Ionisation energy, electron affinity and minimum direct gap of films that contain phosphorus

Below are ionisation energy, electron affinity and minimum direct gap for 17 films that contain phosphorus. The values come from PBE+D3(BJ) calculations run in VASP 6.6.1. The crystal structures were relaxed beforehand with PBEsol.

| crystal | crystal structure | film | ionisation energy (eV) | electron affinity (eV) | minimum direct gap (eV) |
|---|---|---|---|---|---|
| NaZnP(100) | P4/nmm | 8.0 Å | 3.60 | 2.9 | 0.7 |
| Na3PS4(001) | I-43m | 17.3 Å | 5.73 | 3.4 | 2.4 |
| Al4PN3(11-20) | P3m1 | 8.2 Å | 4.47 | 3.5 | 1.0 |
| AlInAsP(11-20) | P3m1 | 4.1 Å | 5.65 | 3.6 | 2.1 |
| Al3AsP2(11-20) | P3m1 | 3.9 Å | 5.88 | 3.8 | 2.3 |
| GaP(11-20) | wurtzite | 3.8 Å | 5.78 | 3.8 | 2.0 |
| Al2SbP(11-20) | P3m1 | 8.2 Å | 5.11 | 3.8 | 1.3 |
| AlP(10-10) | wurtzite | 16.7 Å | 5.68 | 3.9 | 1.9 |
| Cd2PCl(11-20) | P3m1 | 6.5 Å | 5.38 | 4.2 | 1.2 |
| Al2InP3(11-20) | P3m1 | 7.9 Å | 5.59 | 4.2 | 1.6 |
| In2PN(100) | – | 8 Å, P at the surface | 5.24 | 4.4 | 0.9 |
| AgAsPI(110) | Pmm2 | 5.5 Å | 4.75 | 4.4 | 0.4 |
| Al2GaP3(010) | Imm2 | 17.4 Å | 5.54 | 4.4 | 1.7 |
| Al2In2PN3(010) | Cm | 8.8 Å | 5.30 | 4.4 | 0.9 |
| AlPO4(100) | I-4 | 10.1 Å | 8.40 | 4.5 | 3.9 |
| AlIn2Sb2P(010) | Cm | 6.6 Å | 4.95 | 4.6 | 0.7 |
| Ga3InP4(010) | Cm | 5.9 Å | 5.31 | 4.9 | 0.7 |

Of all entries, AlPO4(100) shows the largest minimum direct gap (3.9 eV) and AgAsPI(110) the smallest (0.4 eV). Mostly, the ionisation energy is higher in crystals whose minimum direct gap is larger. Al4PN3(11-20) and Ga3InP4(010) go against this. Al4PN3(11-20) has the larger minimum direct gap (1.0 eV against 0.7 eV), yet its ionisation energy is lower: 4.47 eV against 5.31 eV. Also against the tendency: NaZnP(100) has a larger minimum direct gap than AgAsPI(110) (0.7 eV and 0.4 eV), while its ionisation energy is lower (3.60 eV and 4.75 eV).